### Computed values of mean nearest-neighbour distance and density of states near the Fermi level for sheets that contain hafnium

This table records the mean nearest-neighbour distance and density of states near the Fermi level calculated for 7 sheets that contain hafnium. GPAW was used with r2SCAN throughout.

| crystal | mean nearest-neighbour distance (Å) | DOS within 0.2 eV of the Fermi level (states/eV per atom) |
|---|---|---|
| HfTaTe2S2 | 2.6000 | 0.463 |
| HfWTe2Se2 | 2.6437 | 0.566 |
| HfTiTe2Se2 | 2.6621 | 0.329 |
| HfTeS | 2.6761 | 0.085 |
| Hf2PTe2 | 2.7275 | 0.295 |
| HfSnTe2Se2 | 2.7401 | 0.223 |
| HfSn2Te4Se2 | 2.7983 | 0.258 |

Of the crystals in the table, HfWTe2Se2 had the highest density of states near the Fermi level, at 0.566 states/eV per atom, and HfTeS the lowest, at 0.085 states/eV per atom. In most cases, a higher density of states near the Fermi level went with a smaller mean nearest-neighbour distance. HfSn2Te4Se2 and HfTeS went against this. With a density of states near the Fermi level of 0.258 states/eV per atom, HfSn2Te4Se2 exceeded HfTeS, at 0.085 states/eV per atom, yet the mean nearest-neighbour distance of HfSn2Te4Se2 was 2.7983 Å and thus larger than the 2.6761 Å of HfTeS.